### Computed mean nearest-neighbour distance and density across crystals that contain oxygen

Calculations with GFN1-xTB in tblite give the mean nearest-neighbour distance and density shown here. The set holds 10 crystals that contain oxygen. One column is different. The mean atomic mass comes from the formula, not from the calculations.

```
crystal    structure  mean nearest-neighbour distance (Å)  mean atomic mass (u)  density (g/cm³)
IrRu3O8         P2/m                                1.899                    52            7.995
IrRu3O8         Cmmm                                1.908                    52            7.998
ZnGa4CdO8       C2/m                                1.943                    42            6.035
Ga2O3           Ia-3                                1.949                    37            5.760
Ga3NO3          R-3m                                1.950                    39            5.684
Ti2O3           Pnma                                2.004                    29            5.408
Ga3O4          Fd-3m                                2.007                    39            5.514
Ti4O5           I4/m                                2.042                    30            5.032
TiO2        fluorite                                2.066                    27            4.885
Ga2CdO4       spinel                                2.078                    45            6.099
```

There is a tendency here. Crystals with a higher density mostly show a higher mean atomic mass too. One exception is Ga2O3 compared with Ga3O4. The density of Ga2O3 is higher (5.760 g/cm³ against 5.514 g/cm³). Its mean atomic mass, 37 u, is still lower than the 39 u of Ga3O4. Density depends on two things: mean atomic mass and volume per atom. The atoms of Ga3O4 are heavier than those of Ga2O3. They also take up more room, 11.8 Å³ against 10.8 Å³. That makes Ga3O4 the less dense crystal.